## Crystals of space group Pmc2_1: formation energy and mean nearest-neighbour distance

The table lists the formation energy and mean nearest-neighbour distance of 10 crystals of space group Pmc2_1, which we calculate with MACE-MPA-0 in MACE. Unlike the other columns, the mean atomic mass depends only on the formula.

```
crystal     formation energy (eV/atom)  mean atomic mass (u)  mean nearest-neighbour distance (Å)
YTaGe2                          -0.405                 103.8                               2.6977
CrCoAs2                         -0.207                  65.2                               2.3831
CoCuSi2                         -0.243                  44.7                               2.2902
Li2TaNbS6                       -1.030                  48.0                               2.4125
ScTaGa2Pd2                      -0.590                  96.4                               2.6029
ZrTaSi2                         -0.673                  82.1                               2.5426
ScBN2                           -1.062                  20.9                               1.7196
Ti2SeS                          -1.226                  51.7                               2.4823
Hf2SiC                          -0.359                  99.3                               2.3016
ZrHfSi2                         -0.890                  81.5                               2.5763
```

Crystals with a higher mean atomic mass mostly have a larger mean nearest-neighbour distance as well. An exception is Hf2SiC, whose mean atomic mass of 99.3 u is higher than that of Ti2SeS (51.7 u), while its mean nearest-neighbour distance, 2.3016 Å, is smaller than that of Ti2SeS, 2.4823 Å. YTaGe2 shows the largest mean nearest-neighbour distance in the table (2.6977 Å), while ScBN2 shows the smallest (1.7196 Å).